### Formation energy, lattice parameter c, volume per atom and density of crystals of space group R-3c that contain oxygen

We calculated the formation energy, lattice parameter c, volume per atom and density of 6 crystals of space group R-3c that contain oxygen with PBEsol, using the unnamed plane-wave code, and list them in the table.

\begin{tabular}{lrrrr}
\hline
crystal & formation energy (eV/atom) & c (Å) & volume per atom (Å³) & density (g/cm³) \\
\hline
La2O3 & -3.412 & 15.4203 & 17.14 & 6.31 \\
LuYO3 & -3.445 & 14.1407 & 13.73 & 7.54 \\
WO3 & -2.178 & 13.1613 & 13.43 & 7.16 \\
In2O3 & -1.625 & 14.5358 & 12.75 & 7.23 \\
YAlO3 & -3.398 & 12.5977 & 10.05 & 5.42 \\
SeO3 & -0.284 & 12.2618 & 9.68 & 5.44 \\
\hline
\end{tabular}

Crystals with a larger lattice parameter c tend to have a larger volume per atom as well. Not every pair fits, however. Compared with LuYO3, In2O3 has the larger lattice parameter c, 14.5358 Å against 14.1407 Å, and still its volume per atom of 12.75 Å³ is smaller than the 13.73 Å³ of LuYO3. Of the crystals in the table, La2O3 has the largest lattice parameter c, at 15.4203 Å, while SeO3 has the smallest, at 12.2618 Å.